### Calculated density, volume per atom and formation energy of crystals that contain hafnium

The table below gives calculated values of the density, volume per atom and formation energy for 13 crystals that contain hafnium. All calculations used PET-MAD-S 1.6 as implemented in UPET.

```
crystal              density (g/cm³)  volume per atom (Å³)  formation energy (eV/atom)
ZrHf2Ti2N5 (I4/mmm)              9.2                 11.05                     −1.9235
Zr3HfCN3 (R3m)                   8.5                 12.29                     −1.7744
Hf4TaN5 (I4/mmm)                14.0                 11.44                     −1.7295
HfS (WC type)                   10.2                 17.07                     −1.7101
Hf3SnS8 (R-3m)                   5.4                 23.29                     −1.4806
Hf3Si3N8 (C2)                    7.5                 11.64                     −1.4069
ZrHf3N2 (Amm2)                  11.7                 15.48                     −1.3855
Hf3CdN4 (Pm-3m)                 12.3                 11.89                     −1.3618
Hf3As4 (C2/m)                    9.2                 21.45                     −1.0284
Hf6Al2CN (C2/m)                 11.3                 16.91                     −0.8570
Hf2NbMo2C5 (I4/mmm)             10.3                 11.29                     −0.5431
HfTi3Si8 (Amm2)                  5.2                 14.64                     −0.5411
HfGe5N8 (R-3m)                   7.4                 10.49                     −0.2855
```

The formation energy ranges from −1.9235 eV/atom for ZrHf2Ti2N5 to −0.2855 eV/atom for HfGe5N8. The formation energy and the density do not appear to be related in any systematic way here. Although their formation energies are almost equal, −0.5431 eV/atom for Hf2NbMo2C5 and −0.5411 eV/atom for HfTi3Si8, the densities differ markedly: 10.3 g/cm³ against 5.2 g/cm³. Averaged over the 3 crystals that contain zirconium, the formation energy is −1.6945 eV/atom. The remaining ones average −1.0944 eV/atom.